The entries in the table are the maximum zone-centre phonon frequency without LO shift and formation energy of 9 crystals of two elements, computed with PET-OMat-S in UPET 0.3.1.

| crystal | max. phonon at Γ, no LO shift (cm⁻¹) | formation energy (eV/atom) |
|---|---|---|
| TaB2 (R-3m) | 873.19 | -0.595 |
| SrH2 (fluorite) | 849.61 | -0.547 |
| SiGe3 (P2/m) | 438.80 | 0.020 |
| CoS (NiAs type) | 333.36 | -0.303 |
| HfAl (WC type) | 301.63 | -0.207 |
| WMo3 (P2_1/m) | 281.44 | 0.349 |
| Co5Cu (P2/m) | 276.54 | 0.075 |
| CoRu7 (Pmmm) | 219.38 | 0.135 |
| ZrCd3 (Cu3Au type) | 157.18 | -0.104 |

Of the crystals listed, WMo3 has the highest formation energy, 0.349 eV/atom, and TaB2 the lowest, -0.595 eV/atom. As a rule, though not always, a crystal with a higher maximum zone-centre phonon frequency without LO shift has a lower formation energy. WMo3 and ZrCd3 go against this trend. WMo3 has the higher maximum zone-centre phonon frequency without LO shift of the two (281.44 cm⁻¹ against 157.18 cm⁻¹), yet its formation energy, 0.349 eV/atom, is higher than that of ZrCd3, -0.104 eV/atom.